We calculated mean nearest-neighbour distance and formation energy for 15 crystals that contain sodium with MACE-MPA-0, using MACE, and put the results in the table below. Just to be clear, the mean atomic mass comes from the formula, not from the calculations.

```
crystal,structure,mean nearest-neighbour distance (Å),mean atomic mass (u),formation energy (eV/atom)
Na2AlGaO4,P-3m1,2.0289,25.84,-2.0106
NaBiTeSe,P3m1,2.8503,109.64,-0.4705
KNaLi6Pb2O8,P1,2.0534,35.90,-1.6437
Na2MgGeO4,Pmm2,2.0546,25.86,-1.9311
Na6BiAs,P4/mmm,3.1776,52.73,-0.3546
BaNaP,P-62m,3.1148,63.76,-0.7867
CsNaAu2,P4/mmm,3.1806,137.46,-0.2613
Na3Y2ScO6,C2/m,2.2740,32.31,-2.9260
Na2CeYSe4,C2/m,2.9481,73.86,-1.6697
NaLiS2,P3m1,2.4644,23.51,-0.8602
Na3AgO2,R-3c,2.1968,34.81,-1.0451
NaCu4SO3,P3m1,2.0260,39.69,-0.5298
NaLaHf2O6,Amm2,2.1434,61.49,-3.4235
Na4Mg2Se3S,Fmm2,2.7124,40.95,-1.0977
NaMnP,P4/nmm,2.5050,36.30,-0.4671
```

The range of mean nearest-neighbour distance runs from 2.0260 Å for NaCu4SO3 up to 3.1806 Å for CsNaAu2. Roughly speaking, crystals with a higher mean atomic mass tend to have a larger mean nearest-neighbour distance too. One exception is NaCu4SO3 against NaLiS2: NaCu4SO3 has the higher mean atomic mass (39.69 u versus 23.51 u), but its mean nearest-neighbour distance is smaller, 2.0260 Å versus 2.4644 Å.